Listed are 17 crystals that contain copper together with their elastic constant C44 and volume per atom. The numbers come from calculations with LDA, run in SIESTA.

| crystal | C44 (GPa) | volume per atom (Å³) |
|---|---|---|
| NaCuSe (P4/nmm) | 23.0 | 17.588 |
| CuPdO2 (R-3m) | 39.3 | 10.591 |
| CuO (rock salt) | 55.2 | 8.812 |
| In3CuP2Te2 (P-4m2) | 34.5 | 26.968 |
| CuAgI2 (P3m1) | 5.3 | 29.052 |
| TiAlCu2 (Heusler) | 117.2 | 12.822 |
| SrHfCu10 (P6/mmm) | 53.0 | 13.512 |
| Mg2Cu (antifluorite) | 4.2 | 19.251 |
| Al2CuAsTe2 (I-4m2) | 39.0 | 25.056 |
| NaCu2 (cubic Laves) | 49.7 | 14.253 |
| Li2CuSb (F-43m) | 73.4 | 14.875 |
| TlCuTe2 (I-42d) | 23.3 | 30.391 |
| CdCu3S4 (P3m1) | 11.6 | 18.055 |
| Al2CuRh (Heusler) | 114.0 | 12.823 |
| AlCu3 (Fm-3m) | 156.9 | 11.457 |
| Li2CuPb (F-43m) | 54.9 | 15.575 |
| CuIr (P4/mmm) | 134.1 | 12.587 |

At 156.9 GPa, AlCu3 tops the table in elastic constant C44, while Mg2Cu sits at the bottom with 4.2 GPa. As a rough rule in this set, the larger the volume per atom, the lower the elastic constant C44, with some pairs breaking the pattern. There are exceptions, Li2CuSb among them. Its volume per atom (14.875 Å³) is larger than that of CuPdO2 (10.591 Å³), while its elastic constant C44 (73.4 GPa) is higher than that of CuPdO2 (39.3 GPa).